Table of density and mean nearest-neighbour distance for crystals of two elements

What follows is a table of density and mean nearest-neighbour distance for 13 crystals of two elements, computed with UPET 0.3.1 at the PET-OMAD-S level. Unlike the other columns, the mean atomic mass is not calculated in these runs. It is derived from the formula alone.

| crystal | structure | density (g/cm³) | mean nearest-neighbour distance (Å) | mean atomic mass (u) |
|---|---|---|---|---|
| NaLi3 | Fm-3m | 0.748 | 3.161 | 11 |
| LiMg | P-3m1 | 1.220 | 3.064 | 16 |
| CaAg3 | Cu3Au type | 7.689 | 3.028 | 91 |
| SrBr2 | rutile | 3.604 | 3.017 | 82 |
| AsTe | P6_3/mmc | 5.402 | 2.872 | 101 |
| GePb | wurtzite | 7.336 | 2.737 | 140 |
| GeSe | zinc blende | 4.207 | 2.688 | 76 |
| CuBi | NiAs type | 10.920 | 2.675 | 136 |
| TaV | P2_1/m | 12.482 | 2.625 | 116 |
| GeSn | Pmma | 5.563 | 2.587 | 96 |
| W3Si | Pm-3n | 16.342 | 2.523 | 145 |
| Nb2O5 | Cmmm | 4.580 | 1.932 | 38 |
| MgC2 | I4/mmm | 2.224 | 1.565 | 16 |

Of all entries, W3Si has the highest density, at 16.342 g/cm³, while NaLi3 has the lowest density, at 0.748 g/cm³. A higher mean atomic mass mostly goes together with a higher density in this set, with some exceptions.

One departure from this trend is SrBr2: its mean atomic mass of 82 u is higher than that of Nb2O5 (38 u), yet its density, 3.604 g/cm³, is lower than the 4.580 g/cm³ of Nb2O5. Although the atoms of SrBr2 are heavier on average than those of Nb2O5, SrBr2 has the lower density. Density is the mean atomic mass divided by the volume per atom, and the volume per atom of SrBr2, 38.001 Å³, is larger than the 13.767 Å³ of Nb2O5, which is enough to explain the result.